The table lists the substitution energy and density of states near the Fermi level of 15 point defects in crystals that contain lanthanum. All values were calculated with PBEsol in GPAW 26.7.0.

```
crystal	crystal structure	defect	substitution energy (eV)	DOS within 0.4 eV of the Fermi level (states/eV per atom)
La3AlC	Pm-3m	Sn-doped, cell of 40 atoms	-1.679	0.74
LaCoCuSi2	I-4m2	Ni-doped, cell of 25 atoms	-0.462	0.67
La3Al11	Immm	Sn-doped, cell of 28 atoms	-0.013	0.41
Li3LaMn2	P6/mmm	Y-doped, cell of 36 atoms	0.089	0.82
LaMg4Si3	P4/mmm	Bi-doped, cell of 32 atoms	0.409	0.33
La5Sb3	P6_3/mcm	Bi-doped, cell of 32 atoms	0.437	1.04
La4Sb3	I-43d	Bi-doped, cell of 28 atoms	0.450	0.91
La4Pb3	I-43d	Ga-doped, cell of 28 atoms	0.778	0.77
LaSi	Pnma	Al-doped, cell of 32 atoms	0.785	0.82
LaIn5Ir	P4/mmm	Ag-doped, cell of 28 atoms	0.899	0.41
LaAu	Cmcm	Zr-doped, cell of 24 atoms	1.044	0.84
LaCeFe2Si2	P4mm	Sr-doped, cell of 24 atoms	1.058	1.37
LaB6	Pm-3m	Ca-doped, cell of 56 atoms	1.247	0.13
La2CuSi3	P-6m2	Ba-doped, cell of 24 atoms	1.532	0.55
LaAgPb5	P4/mmm	Hf-doped, cell of 28 atoms	2.912	0.56
```

Hf-doped LaAgPb5 has the highest substitution energy in the table, 2.912 eV. The lowest substitution energy belongs to Sn-doped La3AlC, at −1.679 eV. The density of states near the Fermi level does not follow the substitution energy in any consistent way here. With 1.044 eV and 1.058 eV, Zr-doped LaAu and Sr-doped LaCeFe2Si2 have almost equal substitution energies. Their densities of states near the Fermi level, 0.84 states/eV per atom and 1.37 states/eV per atom, are clearly apart.

These energies are for neutral defects. The pure elements serve as the source and sink of atoms.